**Crystals of three elements: calculated effective hole mass, formation energy and effective electron mass**

The effective hole mass, formation energy and effective electron mass given here for 8 crystals of three elements are results of vdW-DF-cx calculations run in SIESTA.

```
crystal   structure  hole mass (mₑ)  formation energy (eV/atom)  electron mass (mₑ)
Li4AgF5      I4/mmm            1.02                      −2.669                0.88
LaSbO3          R3m            1.21                      −2.371                0.88
Li4AgBr5     I4/mmm            0.50                      −1.692                0.36
Mg5SeS4         R3m            0.75                      −1.546                0.24
BiSbO4         Cmmm            0.70                      −1.216                0.37
HfPbN2       P4/nmm            0.24                      −1.066                0.21
MgGeN2       Pna2_1            0.53                      −0.801                0.23
Cu3AgBr4      P-43m            0.60                      −0.374                0.17
```

In general, the effective electron mass is smaller where the formation energy is higher. The tendency does not hold for BiSbO4 and Li4AgBr5. Although BiSbO4 has a higher formation energy, −1.216 eV/atom against −1.692 eV/atom, its effective electron mass of 0.37 mₑ is larger than the 0.36 mₑ of Li4AgBr5.